## Crystals of space group Pmmm that contain tungsten, calculated lattice parameter a and density

The table lists the lattice parameter a and density of 9 crystals of space group Pmmm that contain tungsten, calculated with PBE in Quantum ESPRESSO. Volumes from PBE are usually slightly larger than measured ones, which makes the densities slightly too low.

| crystal | a (Å) | density (g/cm³) |
|---|---|---|
| CoAgW2 | 2.714 | 14.9 |
| NbWMo6 | 3.175 | 11.0 |
| TaW3O8 | 2.745 | 10.4 |
| Ir2RuWO8 | 3.118 | 10.0 |
| Al3Co2CuW2 | 3.639 | 9.7 |
| ZrWSi2 | 3.538 | 8.5 |
| W3TeO12 | 3.824 | 6.5 |
| W3SO12 | 3.777 | 6.3 |
| CrW3O12 | 3.792 | 6.1 |

The lattice parameter a ranges from 2.714 Å for CoAgW2 to 3.824 Å for W3TeO12. Density and lattice parameter a tend to run opposite ways: a higher density mostly means a smaller lattice parameter a. The tendency fails for NbWMo6 compared with TaW3O8: density 11.0 g/cm³ against 10.4 g/cm³, yet lattice parameter a 3.175 Å against 2.745 Å, so its lattice parameter a is larger despite its higher density.